Computed density of states near the Fermi level and volume per atom for crystals of space group R-3m that contain carbon

We calculated the density of states near the Fermi level and volume per atom of 10 crystals of space group R-3m that contain carbon with r2SCAN, running the calculations in VASP. The table gathers the results. The mean atomic mass was not calculated in the usual sense. You can get it from the formula alone.

| crystal | DOS within 0.2 eV of the Fermi level (states/eV per atom) | mean atomic mass (u) | volume per atom (Å³) |
|---|---|---|---|
| Ta2GeC | 0.6 | 112 | 14.426 |
| Ta2AlC | 0.6 | 100 | 14.595 |
| Hf5C2N3 | 0.2 | 96 | 11.882 |
| Hf4WC5 | 0.2 | 96 | 11.929 |
| Hf2CN | 0.2 | 96 | 11.975 |
| ZrTa3C4 | 0.3 | 85 | 11.567 |
| TiTaC2 | 0.3 | 63 | 10.684 |
| Mo2BC | 0.4 | 54 | 10.813 |
| ZrNb3C4 | 0.3 | 52 | 11.803 |
| TiCrC2 | 0.5 | 31 | 9.163 |

Of all the crystals listed, Ta2AlC has the largest volume per atom and TiCrC2 the smallest volume per atom, with 14.595 Å³ and 9.163 Å³. Sort the rows by mean atomic mass and the volume per atom mostly climbs along with it, so a higher mean atomic mass usually means a larger volume per atom. The trend breaks for TiTaC2 and ZrNb3C4: TiTaC2 has a higher mean atomic mass (63 u, against 52 u for ZrNb3C4), but the volume per atom of TiTaC2 is smaller, at 10.684 Å³ against 11.803 Å³.